Listed here are 11 gallium-doped crystals that contain carbon with their substitution energy and distance to the site's neighbours, all calculated with PET-OMat-S+D3(BJ) using UPET.

| crystal | crystal structure | defect | substitution energy (eV) | mean distance to neighbours (Å) |
|---|---|---|---|---|
| SiCO4 | P2_1 | Ga-doped, cell of 24 atoms | −1.3 | 1.83 |
| GeSiC2 | P-6m2 | Ga-doped, cell of 36 atoms | 0.8 | 1.86 |
| Al2CS | P3m1 | Ga-doped, cell of 36 atoms | 0.8 | 1.93 |
| ZnCN2 | I-42d | Ga-doped, cell of 48 atoms | 0.0 | 1.93 |
| SiPbC2 | P3m1 | Ga-doped, cell of 36 atoms | 0.9 | 2.13 |
| SiC | Imm2 | Ga-doped, −3% biaxial strain in the (110) plane, cell of 32 atoms | 2.7 | 1.97 |
| Si4SnC5 | R3m | Ga-doped, cell of 40 atoms | −1.1 | 1.99 |
| C | diamond | Ga-doped, cell of 54 atoms | 7.9 | 1.81 |
| HfSiC2 | P3m1 | Ga-doped, cell of 36 atoms | 1.4 | 2.11 |
| Si3SnC4 | P3m1 | Ga-doped, +1.5% biaxial strain in the (0001) plane, cell of 32 atoms | −0.6 | 2.02 |
| Si5SnC6 | R3 | Ga-doped, cell of 48 atoms | −0.6 | 2.02 |

The values of substitution energy span the interval between Ga-doped SiCO4, with −1.3 eV, and Ga-doped C, with 7.9 eV. Judged from this table, substitution energy and distance to the site's neighbours are not related in any obvious manner. Only neutral defects are included, and their energies are stated relative to the pure elements as the source and sink of atoms.